**Minimum direct gaps for a set of crystals of space group F-43m**

The minimum direct gaps given here for 13 crystals of space group F-43m came from PBE0 calculations run in VASP 6.6.1. The structures used here had first been relaxed with PBEsol. The mean atomic mass was worked out from the formula and was not part of the computed results.

<table>
<tr><th>crystal</th><th>minimum direct gap (eV)</th><th>mean atomic mass (u)</th></tr>
<tr><td>Mg4TiSiO8</td><td>7.256</td><td>21.5</td></tr>
<tr><td>MgSc4ZnSe8</td><td>2.155</td><td>64.4</td></tr>
<tr><td>KSrHfBiO6</td><td>3.860</td><td>61.0</td></tr>
<tr><td>CsRbScTlCl6</td><td>5.204</td><td>68.0</td></tr>
<tr><td>SrLiHfBiO6</td><td>4.072</td><td>57.8</td></tr>
<tr><td>SiCO4</td><td>8.327</td><td>17.3</td></tr>
<tr><td>SrMgFeH6</td><td>4.492</td><td>19.3</td></tr>
<tr><td>AlInAs2</td><td>2.180</td><td>72.9</td></tr>
<tr><td>HfGeO4</td><td>6.878</td><td>52.5</td></tr>
<tr><td>ZnAl4CdO8</td><td>5.742</td><td>29.6</td></tr>
<tr><td>InAlSb2</td><td>1.981</td><td>96.3</td></tr>
<tr><td>MgSc4CdSe8</td><td>2.370</td><td>67.7</td></tr>
<tr><td>TiSiO4</td><td>6.883</td><td>23.3</td></tr>
</table>

The minimum direct gap ranged from 1.981 eV for InAlSb2 to 8.327 eV for SiCO4. In most pairs of crystals, the one with the larger minimum direct gap had the lower mean atomic mass. Not every pair followed it. CsRbScTlCl6 had a larger minimum direct gap than KSrHfBiO6 (5.204 eV against 3.860 eV), but a mean atomic mass of 68.0 u, which was higher than the 61.0 u of KSrHfBiO6.